## Ionisation energy and band gap of films with (11-20) faces that contain oxygen

For 6 films with (11-20) faces that contain oxygen, the ionisation energy and band gap were calculated with vdW-DF in SIESTA 5.4.2 and collected in the table below. All crystal structures came from an earlier relaxation with PBEsol.

```
crystal          crystal structure   film  ionisation energy (eV)  band gap (eV)
AlGaO3(11-20)                  R3c  7.3 Å                   7.154            2.3
ZnGeO3(11-20)                  R-3  5.0 Å                   7.046            2.2
AlInO3(11-20)                  R3c  7.7 Å                   6.662            1.9
InGaZnO4(11-20)                R3m  8.3 Å                   6.235            1.6
MgAlGaO4(11-20)                R3m  7.9 Å                   5.848            2.6
MgZn3O4(11-20)                P3m1  4.9 Å                   5.643            2.2
```

Of all entries, AlGaO3(11-20) had the highest ionisation energy, at 7.154 eV, and MgZn3O4(11-20) the lowest, at 5.643 eV. Across these crystals, the ionisation energy and the band gap varied without any clear relation to each other.